The table below lists the density and volume per atom of 14 crystals of three elements, calculated with PBEsol in VASP 6.6.1. The mean atomic mass column is derived from the formula of each crystal, not calculated.

| crystal | density (g/cm³) | mean atomic mass (u) | volume per atom (Å³) |
|---|---|---|---|
| Mg14GaMo (Amm2) | 2.539 | 31.6 | 20.677 |
| LiBeSb (P4/nmm) | 4.337 | 45.9 | 17.574 |
| MgPbS2 (P-4m2) | 4.362 | 73.9 | 28.136 |
| Mg3ZnO4 (C2/c) | 4.451 | 25.3 | 9.433 |
| Zn2HgS3 (P3m1) | 5.585 | 71.3 | 21.185 |
| Ge2Sn3Pb (Imm2) | 6.218 | 118.1 | 31.538 |
| Sn8Te7S (Pmmm) | 6.463 | 117.2 | 30.106 |
| Ni3SeS (R32) | 6.977 | 57.4 | 13.667 |
| Zn2CdO3 (Immm) | 7.392 | 48.5 | 10.901 |
| LaZnNi4 (P-6m2) | 8.528 | 73.2 | 14.249 |
| CdHgSb (half-Heusler) | 9.027 | 144.9 | 26.659 |
| ZrVHg (I4mm) | 10.384 | 114.3 | 18.271 |
| FeNi2Pt3 (P4/mmm) | 16.122 | 126.4 | 13.020 |
| AgAu2Pt (F-43m) | 17.654 | 174.2 | 16.387 |

- The density ranges from 2.539 g/cm³ for Mg14GaMo to 17.654 g/cm³ for AgAu2Pt.
- The mean atomic mass and the density tend to rise together: where the mean atomic mass is higher, the density is usually higher too.
- The trend does not hold for every pair. MgPbS2 has the higher mean atomic mass (73.9 u against 48.5 u), yet its density is lower than that of Zn2CdO3 (4.362 g/cm³ against 7.392 g/cm³).
- The volume per atom of MgPbS2 is 28.136 Å³, that of Zn2CdO3 is 10.901 Å³. This difference outweighs the heavier atoms of MgPbS2, and so MgPbS2 is less dense than Zn2CdO3.
- Likewise, Ge2Sn3Pb has a higher mean atomic mass than LaZnNi4, 118.1 u against 73.2 u, while the density of Ge2Sn3Pb is lower than that of LaZnNi4, 6.218 g/cm³ against 8.528 g/cm³.
- The heavier atoms of Ge2Sn3Pb would raise its density, but its volume per atom of 31.538 Å³, compared with 14.249 Å³ for LaZnNi4, lowers it by more. Hence Ge2Sn3Pb is the less dense of the two.
- For the 3 entries that contain magnesium, the density averages 3.784 g/cm³. For all other entries it averages 8.972 g/cm³.